The table below lists the volume per atom, formation energy and lattice parameter c of 7 crystals of space group Cmme that contain oxygen, all calculated with SevenNet-l3i5 in SevenNet 0.13.0.

| crystal | volume per atom (Å³) | formation energy (eV/atom) | c (Å) |
|---|---|---|---|
| InAuO | 19.247 | −0.311 | 4.4053 |
| NaAuO | 19.616 | −0.759 | 4.4891 |
| LiCuO | 12.705 | −1.054 | 4.5454 |
| Mg2ZnSiO5 | 10.835 | −2.420 | 4.6212 |
| Pb2ClOF | 22.099 | −1.610 | 5.8717 |
| Cd2ClOF | 24.077 | −1.364 | 6.0322 |
| Ba2ClOF | 27.001 | −2.958 | 6.2294 |

Crystals with a larger lattice parameter c tend to have a lower formation energy, though the trend is not strict. The trend breaks for Cd2ClOF relative to Mg2ZnSiO5, where a larger lattice parameter c (6.0322 Å rather than 4.6212 Å) comes with a formation energy that is higher, namely −1.364 eV/atom rather than −2.420 eV/atom.

The mean lattice parameter c is 6.0444 Å over the 3 crystals that contain chlorine and 4.5152 Å over the others. The lattice parameter c is largest for Ba2ClOF, at 6.2294 Å, and smallest for InAuO, at 4.4053 Å.